**Surface energy and mean nearest-neighbour distance of films with (101) faces that contain tin**

Listed are 7 films with (101) faces that contain tin with their surface energy and mean nearest-neighbour distance, as calculated with PET-OMat-S in UPET.

| crystal | crystal structure | film | surface energy (J/m²) | mean nearest-neighbour distance (Å) |
|---|---|---|---|---|
| FeSn2(101) | I4/mcm | 8.1 Å | 0.71 | 2.6123 |
| CoSn2(101) | I4/mcm | 10.2 Å | 0.71 | 2.6412 |
| RuSn2(101) | I4/mcm | 4.2 Å | 0.85 | 2.6793 |
| CoCuSn4(101) | P4/mmm | 10.8 Å | 0.47 | 2.6806 |
| Nb4Sn3(101) | I4/mmm | 3.5 Å | 1.50 | 2.7185 |
| TaSn2(101) | I4/mcm | 10.8 Å | 1.00 | 2.8465 |
| Cs2SnI4Br2(101) | I4/mmm | 6.8 Å | 0.03 | 3.0177 |

The surface energy ranges from 0.03 J/m² for Cs2SnI4Br2(101) to 1.50 J/m² for Nb4Sn3(101). The surface energy varies without clear regard to the mean nearest-neighbour distance.